# Crystals of three elements: calculated mean nearest-neighbour distance and shear modulus

We calculated the mean nearest-neighbour distance and shear modulus of 7 crystals of three elements with PET-MAD-S 1.6 in UPET, and the table collects the results.

```
crystal    structure  mean nearest-neighbour distance (Å)  shear modulus (GPa)
ZnCd2Pd         Pmm2                                2.784                   23
Li4InGe        P-6m2                                2.641                   14
Sc2Br3Cl3         Pm                                2.581                    9
Al2AsP         P-3m1                                2.562                   36
Al6As5P           Pm                                2.431                   41
Al6PN5          P3m1                                1.922                   91
ReMoO6        P2_1/m                                1.835                   86
```

Of all entries, ZnCd2Pd has the largest mean nearest-neighbour distance (2.784 Å) and ReMoO6 has the smallest (1.835 Å). The shear modulus and the mean nearest-neighbour distance tend to move in opposite directions: a higher shear modulus usually means a smaller mean nearest-neighbour distance. ZnCd2Pd and Sc2Br3Cl3 go against this tendency: ZnCd2Pd has the higher shear modulus (23 GPa against 9 GPa), yet its mean nearest-neighbour distance, 2.784 Å, is larger than that of Sc2Br3Cl3, 2.581 Å.